Results for crystals of space group P3m1: formation energy and lattice parameter a

This table holds calculated formation energy and lattice parameter a for 17 crystals of space group P3m1. The method was r2SCAN+rVV10, run in the unnamed plane-wave code. Mean atomic mass depends only on the formula. It is not a result of the calculations.

| crystal | formation energy (eV/atom) | mean atomic mass (u) | a (Å) |
|---|---|---|---|
| Pb3TeSeS | -0.6209 | 143 | 4.38 |
| Sn2PbSe2S | -0.5304 | 106 | 4.22 |
| Al2In4As5P | -0.4174 | 77 | 4.16 |
| Al2GaSbAs2 | -0.3968 | 66 | 4.12 |
| In8WSe6S | -0.3323 | 101 | 3.97 |
| MoSnTe4 | -0.0221 | 121 | 3.85 |
| Ga8Te2Se3S3 | -0.6193 | 72 | 3.78 |
| ZrWSe4 | -0.8653 | 98 | 3.58 |
| NbW3Te4Se4 | -0.4139 | 123 | 3.46 |
| MoSnSe2S2 | -0.4500 | 73 | 3.45 |
| ReW3Te4Se4 | -0.2227 | 130 | 3.43 |
| MgZn2Sn3O6 | -1.4874 | 51 | 3.34 |
| MgZn2Ge3O6 | -1.3458 | 39 | 3.24 |
| W2MoS6 | -1.0180 | 73 | 3.17 |
| MgGe2SnO5 | -1.4767 | 41 | 3.17 |
| HfSi2C3 | 0.4123 | 45 | 2.91 |
| NbSi2C3 | 0.4457 | 31 | 2.87 |

The lattice parameter a is largest for Pb3TeSeS and smallest for NbSi2C3. The values are 4.38 Å and 2.87 Å. Where the lattice parameter a is larger, the mean atomic mass is mostly higher too. Check Al2GaSbAs2 and ReW3Te4Se4 for yourself. Al2GaSbAs2 has the larger lattice parameter a (4.12 Å, against 3.43 Å for ReW3Te4Se4), yet its mean atomic mass (66 u) is lower than that of ReW3Te4Se4 (130 u). Another counterexample is Al2In4As5P compared with NbW3Te4Se4. Al2In4As5P has the larger lattice parameter a (4.16 Å vs. 3.46 Å). Its mean atomic mass is lower (77 u vs. 123 u).